The following 11 crystals that contain oxygen were calculated with PBE+U in SIESTA 5.4.2, and the table gives their mean nearest-neighbour distance and band gap.

\begin{tabular}{lrr}
\hline
crystal & mean nearest-neighbour distance (Å) & band gap (eV) \\
\hline
TiSnPb2O6 (Amm2) & 2.0654 & 1.7 \\
LaAl2Cu3O6 (C2/m) & 1.9389 & 1.9 \\
Ti2CO6 (C222) & 1.5911 & 3.2 \\
YVO4 (I4\_1/a) & 1.8543 & 2.9 \\
K2TaNbO6 (Fm-3m) & 2.1769 & 1.7 \\
BaSrHfTiO6 (Pmmm) & 2.1891 & 2.6 \\
Ba6HfTiO10 (I-42m) & 2.2732 & 2.8 \\
Li8SnO6 (R-3) & 1.9580 & 3.5 \\
CrWO6 (P4mm) & 1.7317 & 0.0 \\
Ca2ZrTiO6 (C2/m) & 2.0741 & 3.0 \\
TiO2 (P4\_2/mnm) & 1.9838 & 2.1 \\
\hline
\end{tabular}

The largest mean nearest-neighbour distance in the table belongs to Ba6HfTiO10 (2.2732 Å), the smallest to Ti2CO6 (1.5911 Å). Sorting the crystals by band gap gives no systematic ordering of the mean nearest-neighbour distance.